### Crystals of two elements: band gaps

This table contains band gaps of 9 crystals of two elements. The values come from LDA (VWN) calculations run in FLEUR. Prior to these calculations, all structures had been relaxed with r2SCAN+rVV10. Unlike the other columns, the mean atomic mass does not come from the calculations but from the formula.

```
crystal,structure,mean atomic mass (u),band gap (eV)
WS2,P6_3/mmc,82.7,1.0
PbSe,Cmcm,143.1,0.7
SnSe,Pnma,98.8,0.6
PtS2,CdI2 type,86.4,0.5
PbSe,rock salt,143.1,0.2
SnS,Cmcm,75.4,0.2
FeBr2,CdI2 type,71.9,0.0
FeCl2,CdI2 type,42.2,0.0
NiSe2,Pa-3,72.2,0.0
```

Separating the 3 crystals that contain sulfur from the others gives mean band gaps of 0.6 eV and 0.2 eV, respectively. A higher mean atomic mass mostly goes with a larger band gap in this table. PbSe (rock salt) and WS2 do not follow this tendency. PbSe (rock salt) has the higher mean atomic mass (143.1 u against 82.7 u), but its band gap is smaller (0.2 eV against 1.0 eV). With LDA (VWN), calculated band gaps usually come out smaller than the measured values.